Tabulated maximum atomic spin moment and maximum gap near the Fermi level for point defects in crystals that contain tin

Here we turn to 7 point defects in crystals that contain tin. Their maximum atomic spin moment and maximum gap near the Fermi level, as listed in the table, come from calculations with PBE performed in SIESTA 5.4.2. The crystal structures had been relaxed beforehand with r2SCAN.

```
crystal    crystal structure                                            defect  max. spin moment of an atom (μB)  max. gap near the Fermi level (eV)
Cd2SnO4               spinel                      Cd vacancy, cell of 27 atoms                              0.21                                 0.3
Cu2ZnSnS4                I-4                         V-doped, cell of 32 atoms                              1.36                                 0.3
ZrSn3S8                 R-3m                         P-doped, cell of 24 atoms                              0.48                                 0.4
Au2SnS3                   Cc  S-on-Au antisite (site 1 of 2), cell of 36 atoms                              0.23                                 0.7
Mg2Sn3O8              P6_3mc                        Au-doped, cell of 26 atoms                              0.53                                 0.8
ZnSnO3                   R3c                        Al-doped, cell of 40 atoms                              0.09                                 1.6
HfSn3O8                 Pmmm        Sn vacancy (site 3 of 3), cell of 23 atoms                              0.57                                 1.7
```

Taken together, the 3 crystals that contain sulfur reach a mean maximum gap near the Fermi level of 0.5 eV. For the remaining crystals the mean is 1.1 eV. In this set, knowing the maximum gap near the Fermi level of a crystal says little about its maximum atomic spin moment.